The table lists the maximum zone-centre phonon frequency without LO shift, density and Young's modulus of 20 crystals of space group R3m. All values were calculated with EAM in LAMMPS.

| crystal | max. phonon at Γ, no LO shift (cm⁻¹) | density (g/cm³) | Young's modulus (GPa) |
|---|---|---|---|
| CoCuPt2 | 266.1 | 16.085 | 161.45 |
| CoCu2Pt2 | 267.2 | 15.208 | 136.52 |
| Ni2PdPt | 278.3 | 13.387 | 158.03 |
| Ta2Co9W | 294.7 | 12.183 | 133.63 |
| Fe2Co2Pt | 284.9 | 11.739 | 122.90 |
| Ni2Cu4Pt | 290.0 | 11.322 | 145.50 |
| Co2NiPd2 | 288.8 | 10.091 | 153.50 |
| Co2Cu2Ag | 274.1 | 9.111 | 107.73 |
| Fe2Co2Pd | 281.2 | 9.097 | 132.55 |
| Al2Cu4Pt | 289.2 | 8.880 | 84.41 |
| FeNi2Cu | 299.4 | 8.671 | 158.61 |
| Fe2Co2Ni | 290.9 | 8.477 | 128.66 |
| Fe4CoNi3 | 296.4 | 8.443 | 131.56 |
| Fe2CoNi | 293.0 | 8.404 | 122.31 |
| Ti3Cu7Mo3 | 355.0 | 7.945 | 150.39 |
| AlCu3Ag | 272.6 | 7.613 | 75.27 |
| Ti2Cu2Ag | 268.8 | 7.016 | 87.83 |
| Al2Cu2Ag | 274.6 | 6.395 | 94.71 |
| Al3Cu3Ag | 289.4 | 6.051 | 82.28 |
| Al2CuAg | 286.8 | 5.971 | 95.65 |

The range of density runs from 5.971 g/cm³ for Al2CuAg up to 16.085 g/cm³ for CoCuPt2. The Young's modulus mostly goes up with the density. The tendency does not hold for Fe2Co2Pt and Ti3Cu7Mo3. With 11.739 g/cm³, Fe2Co2Pt has a higher density than Ti3Cu7Mo3 (7.945 g/cm³), while its Young's modulus, 122.90 GPa, is lower than that of Ti3Cu7Mo3 (150.39 GPa).